## Crystals that contain gallium: band gaps

Using revTPSS as implemented in VASP 6.6.1, the band gaps of 8 crystals that contain gallium were calculated. The results are shown below. Structural relaxation had been done earlier, with PBE+D3(BJ). The mean atomic mass is included for comparison. It follows from the formula and was not calculated.

| crystal | structure | mean atomic mass (u) | band gap (eV) |
|---|---|---|---|
| GaS | R3m | 51 | 1.51 |
| Ga2SeS | P-6m2 | 63 | 1.23 |
| Ga2In2SeS3 | P3m1 | 68 | 0.93 |
| GaInSeS | P3m1 | 74 | 0.75 |
| GaIn3Se2S2 | P3m1 | 80 | 0.61 |
| Ga3InSe4 | P3m1 | 80 | 0.71 |
| GaInSe2 | R3m | 86 | 0.45 |
| Ga3In3Te2Se4 | Cm | 94 | 0.54 |

Among these crystals, GaS has the largest band gap, at 1.51 eV, and GaInSe2 the smallest, at 0.45 eV. The mean atomic mass and the band gap tend to move in opposite directions: a higher mean atomic mass usually comes with a smaller band gap. Ga3In3Te2Se4 goes against this trend. Its mean atomic mass is higher than that of GaInSe2, 94 u against 86 u. Yet its band gap is larger, 0.54 eV against 0.45 eV. Averaged over the 5 crystals that contain sulfur, the band gap is 1.01 eV, compared with 0.57 eV for the rest.